Crystals of space group I4mm and their calculated volume per atom and degree of spin polarisation near the Fermi level

For 8 crystals of space group I4mm, the volume per atom and degree of spin polarisation near the Fermi level were computed at the PBEsol level with GPAW. The results are collected in the table.

| crystal | volume per atom (Å³) | degree of spin polarisation (%) |
|---|---|---|
| BaIn2CoAg | 23.7 | 23.1 |
| BaFe2BiP | 20.7 | 23.2 |
| HfRuPb2O6 | 13.1 | 80.3 |
| FeCoPt | 12.5 | 60.1 |
| Hf2VCN2 | 10.9 | 22.0 |
| ZrHfCrN3 | 10.9 | 5.7 |
| CoNiCu | 10.8 | 63.5 |
| HfCrAlN3 | 9.7 | 38.1 |

No clear relation between the volume per atom and the degree of spin polarisation near the Fermi level is apparent in this table. Of all entries, the degree of spin polarisation near the Fermi level is highest for HfRuPb2O6 (80.3 %) and lowest for ZrHfCrN3 (5.7 %).